# Computed volume per atom and lattice parameter b for crystals of space group I2_12_12_1

Calculated values of the volume per atom and lattice parameter b are reported here for 8 crystals of space group I2_12_12_1. All calculations used PET-MAD-S 1.6 as implemented in UPET 0.3.1.

| crystal | volume per atom (Å³) | b (Å) |
|---|---|---|
| AlAgSeS | 22.8 | 5.956 |
| AlCuSeS | 19.9 | 5.468 |
| GaAgSeS | 23.1 | 5.988 |
| ZnSiSbAs | 24.4 | 5.866 |
| MgGeSbAs | 27.9 | 6.266 |
| AlAuSeS | 22.3 | 5.868 |
| AlGaAsP | 21.6 | 5.577 |
| ZnSnSbAs | 28.3 | 6.074 |

Among the crystals listed, ZnSnSbAs has the largest volume per atom (28.3 Å³) and AlCuSeS the smallest (19.9 Å³). Volume per atom and lattice parameter b broadly go together in this set, with a larger volume per atom usually matched by a larger lattice parameter b. The tendency does not hold for ZnSiSbAs and AlAgSeS. Although ZnSiSbAs has a larger volume per atom (24.4 Å³, against 22.8 Å³ for AlAgSeS), its lattice parameter b of 5.866 Å is smaller than the 5.956 Å of AlAgSeS.